The table lists the calculated work function, mean nearest-neighbour distance and density of states near the Fermi level of 17 films with (11-20) faces. All values were obtained with PBEsol in VASP 6.6.1.

```
crystal,crystal structure,film,work function (eV),mean nearest-neighbour distance (Å),DOS within 0.2 eV of the Fermi level (states/eV per atom)
Ta3V2N5(11-20),–,"7 Å, V at the surface",4.103,2.08,0.37
AlAg(11-20),WC type,10.2 Å,4.097,2.69,0.28
HfTiCN(11-20),R3m,7.8 Å,3.363,2.09,0.29
In3Au2Sn(11-20),R3m,9.3 Å,4.362,2.81,0.47
VN(11-20),WC type,6.8 Å,4.141,1.97,0.67
Al2GaCo2(11-20),P3m1,8.0 Å,4.732,2.39,0.87
MgAl7(11-20),R-3m,4.3 Å,4.092,2.82,0.47
Ce2SO2(11-20),P-3m1,3.9 Å,2.174,2.28,2.73
NiCuSb2(11-20),P-3m1,4.0 Å,4.348,2.47,0.47
FeCoPt(11-20),P3m1,4.0 Å,4.894,2.40,1.36
CrCuSe2(11-20),R3m,7.4 Å,4.795,2.37,0.24
Si3C(11-20),–,"8 Å, Si at the surface",4.685,2.00,0.29
HfBe2(11-20),P6/mmm,9.4 Å,4.296,2.31,0.96
NbMoN2(11-20),P-6m2,4.4 Å,4.086,2.02,0.69
NiTeSe(11-20),P3m1,5.5 Å,4.938,2.36,0.70
Cr3Te2Se(11-20),P-6m2,5.7 Å,4.250,2.62,0.42
IrRuSi4(11-20),R-3m,7.6 Å,4.891,2.40,0.48
```

The mean nearest-neighbour distance is largest for MgAl7(11-20) (2.82 Å) and smallest for VN(11-20) (1.97 Å). For the crystals in the table, the work function gives no clear indication of the mean nearest-neighbour distance.